Listed here are 19 crystals of the NiAs type together with their minimum optical phonon frequency and lattice parameter a. All values were obtained from PBEsol calculations carried out in VASP.

| crystal | min. optical phonon at Γ (cm⁻¹) | a (Å) |
|---|---|---|
| SrO | 117 | 3.5309 |
| CrSb | 142 | 3.9468 |
| NbSe | 138 | 3.3773 |
| CoCu | 90 | 2.4555 |
| PdSn | 111 | 4.0711 |
| BaO | 82 | 3.7458 |
| NiBi | 96 | 4.1054 |
| PdSb | 85 | 4.0868 |
| VSe | 143 | 3.6589 |
| NiSe | 102 | 3.6519 |
| NbC | 71 | 3.0940 |
| CoBi | 108 | 3.9846 |
| TiAs | 190 | 3.6059 |
| NiB | 210 | 3.3409 |
| BN | -730 | 2.4838 |
| PtSn | 77 | 4.1231 |
| LiB | 111 | 3.9725 |
| LiAu | 82 | 3.9356 |
| AgSn | 84 | 4.3392 |

- Knowing the minimum optical phonon frequency of a crystal in this table gives little indication of its lattice parameter a.
- Among these crystals, AgSn shows the largest lattice parameter a (4.3392 Å), while CoCu shows the smallest (2.4555 Å).
- The 3 crystals that contain tin have a mean lattice parameter a of 4.1778 Å, compared with 3.5610 Å for the rest.

By convention, imaginary phonon frequencies are listed in the table as negative numbers. A structure with such a frequency is not stable in this form.